## A look at maximum gap near the Fermi level, change in volume per atom and distance to the site's neighbours in point defects in crystals that contain tungsten

None of the numbers below were measured. The maximum gap near the Fermi level, change in volume per atom and distance to the site's neighbours of these 12 point defects in crystals that contain tungsten were calculated with GFN1-xTB in tblite 0.8.0.

```
crystal,crystal structure,defect,max. gap near the Fermi level (eV),change in volume (%),mean distance to neighbours (Å)
WS2,P6_3/mmc,"Cl-doped, +2.4% biaxial strain in the (0001) plane, cell of 24 atoms",1.211,0.63,2.62
W4Se5S3,P3m1,"Mo-doped, cell of 36 atoms",1.191,0.20,2.54
WMoSeS3,P3m1,"Ta-doped, cell of 24 atoms",1.124,-0.78,2.44
W3MoSe2S6,Pm,"P-doped, cell of 24 atoms",0.910,-1.81,2.49
WMoSe3S,Cm,"P-doped, cell of 24 atoms",0.759,-1.04,2.46
W2Mo2Se7S,Pm,"As-doped, cell of 24 atoms",0.743,-2.93,2.60
WMo2Se6,Cm,"As-doped, cell of 27 atoms",0.714,-3.32,2.57
WSeS,P3m1,"As-doped, cell of 48 atoms",0.652,-1.06,2.52
WMoS4,P-6m2,"V-doped, −1% biaxial strain in the (0001) plane, cell of 24 atoms",0.640,-1.13,2.34
W2Se3S,Pmn2_1,8.33% Sb,0.558,-1.70,2.76
WMo2SeS5,P3m1,"V-doped, cell of 36 atoms",0.527,-0.81,2.41
W3MoS8,P-6m2,"Sc-doped, cell of 48 atoms",0.215,0.58,2.43
```

Cl-doped WS2 has the largest change in volume per atom in the table, at 0.63 %, and As-doped WMo2Se6 the smallest, at -3.32 %. In this table, distance to the site's neighbours and change in volume per atom show no clear connection. Split the table in two. The 9 crystals that contain selenium average -1.47 % in change in volume per atom, the others 0.03 %.